# Elastic constant C12 and mean nearest-neighbour distance of crystals of two elements

The table below lists the elastic constant C12 and mean nearest-neighbour distance of 13 crystals of two elements, all calculated with PET-MAD-S 1.6 in UPET.

| crystal | structure | C12 (GPa) | mean nearest-neighbour distance (Å) |
|---|---|---|---|
| HgSe | zinc blende | 41.8 | 2.69 |
| CdSe | zinc blende | 42.1 | 2.66 |
| SnO2 | Fd-3m | 88.8 | 1.91 |
| ThSn3 | Cu3Au type | 71.0 | 3.33 |
| Sn3P4 | P6_3/m | 38.4 | 2.51 |
| AlSb | zinc blende | 39.4 | 2.68 |
| PtSn2 | fluorite | 55.5 | 2.81 |
| LiZn | CsCl type | 37.2 | 2.65 |
| TiC | zinc blende | 141.9 | 2.04 |
| GeSn | zinc blende | 40.3 | 2.66 |
| YPt3 | Cu3Au type | 116.3 | 2.90 |
| LaS | rock salt | 39.9 | 2.95 |
| Ge3Sb4 | P6_3/m | 20.5 | 2.70 |

Of all the crystals in the table, TiC has the highest elastic constant C12, 141.9 GPa, and Ge3Sb4 the lowest, 20.5 GPa. In this set of crystals, knowing the elastic constant C12 tells us little about the mean nearest-neighbour distance.